For 11 crystals of four elements, the transverse speed of sound and formation energy were calculated with PET-OMAD-S+D3(BJ) using UPET, and the results are given below.

```
crystal	transverse speed of sound (km/s)	formation energy (eV/atom)
Mg2ZnCdTe4 (P3m1)	1.610	-0.5076
Zn2Cd2TeS3 (P3m1)	1.872	-0.5613
Zn5Te2Se2S (Imm2)	2.190	-0.5090
Ga4SbAs2P (P-42m)	2.651	-0.2139
Al6SbAsP4 (Cm)	3.511	-0.3862
Zn2SiSnN4 (Pc)	3.721	-0.5628
Y2ScGaN4 (R3m)	3.830	-1.5611
YSc2InN4 (P4mm)	4.618	-1.5513
YSc2AlN4 (Cmmm)	5.254	-1.8710
Sc2AlGa2N5 (R3m)	5.276	-1.2689
Sc2Al3GaN6 (Cm)	6.036	-1.4337
```

The formation energy and the transverse speed of sound tend to move in opposite directions: a higher formation energy usually goes with a lower transverse speed of sound. Compared with Zn2Cd2TeS3, Al6SbAsP4 has a higher formation energy (−0.3862 eV/atom against −0.5613 eV/atom) but a higher transverse speed of sound (3.511 km/s against 1.872 km/s), which runs against the trend. Sc2Al3GaN6 has the highest transverse speed of sound in the table, 6.036 km/s, and Mg2ZnCdTe4 has the lowest, 1.610 km/s.